# Comparing formation energy, density and volume per atom among crystals that contain tungsten

Below, 10 crystals that contain tungsten are compared by their formation energy, density and volume per atom, each calculated with PBE+D3(BJ) as implemented in GPAW 26.7.0.

| crystal | formation energy (eV/atom) | density (g/cm³) | volume per atom (Å³) |
|---|---|---|---|
| HfWS4 (P-3m1) | −1.1424 | 7.0 | 19.291 |
| VWMo2Se8 (P-6m2) | −0.6559 | 7.5 | 19.584 |
| W2Mo2Se5S3 (P3m1) | −0.7559 | 7.7 | 18.827 |
| TaW3SeS7 (P3m1) | −0.9482 | 8.0 | 18.019 |
| NbWSe4 (Cm) | −0.7081 | 8.1 | 20.172 |
| W2Mo2Te3Se5 (P3m1) | −0.4394 | 8.7 | 21.266 |
| W3MoSe8 (P6_3/mmc) | −0.5938 | 8.9 | 19.780 |
| Re3WSe4S4 (R3m) | −0.4143 | 9.0 | 18.146 |
| ReWTe4 (Pm) | −0.0396 | 9.9 | 24.506 |
| WN (I4/mmm) | −0.1280 | 14.1 | 11.684 |

Among these crystals, ReWTe4 has the highest formation energy at −0.0396 eV/atom, while HfWS4 has the lowest at −1.1424 eV/atom. The formation energy and the density tend to rise together, with a higher formation energy generally accompanied by a higher density. Not every crystal follows this pattern. Compare VWMo2Se8 and TaW3SeS7, whose formation energy values are −0.6559 eV/atom and −0.9482 eV/atom, respectively. Although the formation energy of VWMo2Se8 is higher, its density (7.5 g/cm³) is lower than that of TaW3SeS7 (8.0 g/cm³). On average, the formation energy comes to −0.8152 eV/atom for the 4 crystals that contain sulfur and to −0.4275 eV/atom for the others.